For 9 elemental crystals, the Debye temperature, c-axis Drude plasma energy and longitudinal speed of sound were calculated with PBEsol using GPAW. The results are collected in the following table.

| crystal | elastic Debye temperature (K) | c-axis Drude plasma energy (eV) | longitudinal speed of sound (km/s) |
|---|---|---|---|
| K (hcp) | 97.8 | 4.271 | 2.5 |
| Cd (hcp) | 190.7 | 8.767 | 3.1 |
| Ag (P6_3/mmc) | 235.4 | 8.991 | 3.9 |
| Y (P6_3/mmc) | 246.2 | 3.987 | 4.0 |
| Ir (hcp) | 366.5 | 10.700 | 5.1 |
| Li (hcp) | 382.2 | 6.629 | 6.1 |
| Os (hcp) | 483.7 | 9.530 | 6.0 |
| Si (I4_1/amd) | 544.4 | 10.896 | 7.7 |
| Ru (hcp) | 576.2 | 9.576 | 7.1 |

In most cases, a crystal with a higher Debye temperature also has a higher c-axis Drude plasma energy. Comparing Y with Cd gives a counterexample. The Debye temperature is higher for Y (246.2 K against 190.7 K), while the c-axis Drude plasma energy is lower (3.987 eV against 8.767 eV).

The comparison of Li with Ag gives one more exception. Li has the higher Debye temperature (382.2 K, against 235.4 K for Ag), while its c-axis Drude plasma energy of 6.629 eV is nonetheless lower than the 8.991 eV found for Ag. Si shows the highest c-axis Drude plasma energy, 10.896 eV, whereas Y shows the lowest, 3.987 eV.